Films that contain aluminium: band gap, ionisation energy and electron affinity

Here are 12 films that contain aluminium, and for each one we've got the band gap, ionisation energy and electron affinity, computed with HSE06@PBE using GPAW 26.7.0. The geometries come from an earlier relaxation with r2SCAN.

```
crystal            crystal structure    film  band gap (eV)  ionisation energy (eV)  electron affinity (eV)
Al2O3(100)                      C2/m  17.2 Å            6.2                    8.15                     1.9
AlGaS3(001)                     C2/m  20.3 Å            2.6                    7.23                     4.6
AlBN2(010)                        Cm   4.0 Å            2.5                    5.68                     3.2
AlInAs2(11-20)                   R3m   4.2 Å            2.4                    5.80                     3.4
Al2InP3(100)                    Imm2   7.9 Å            2.2                    6.08                     3.8
AlInSbP(11-20)                   R3m   8.5 Å            1.7                    5.39                     3.7
Al2GaInSb2P2(010)                 Cm   8.3 Å            1.5                    4.98                     3.5
AlGa3As3P(010)                    Cm   9.9 Å            1.5                    5.51                     4.1
Al2InSb3(100)                   Imm2   8.9 Å            1.4                    5.07                     3.7
Al2SbP(11-20)                   P3m1   6.1 Å            1.2                    5.47                     4.3
AlIn2Sb2As(010)                 Imm2  13.2 Å            1.0                    4.82                     3.9
GaAlAs2(100)                  Pmn2_1   6.0 Å            0.9                    5.61                     4.7
```

Of all the crystals listed, Al2O3(100) comes out with the largest band gap, 6.2 eV, while GaAlAs2(100) has the smallest, 0.9 eV. There's a general trend here: the higher the ionisation energy, the larger the band gap, more or less.

GaAlAs2(100) and Al2GaInSb2P2(010) don't follow the trend. The ionisation energy of GaAlAs2(100) is 5.61 eV, that of Al2GaInSb2P2(010) 4.98 eV, yet GaAlAs2(100) has the smaller band gap: 0.9 eV against 1.5 eV. The 5 crystals that contain antimony have a mean band gap of 1.4 eV, the rest 2.6 eV.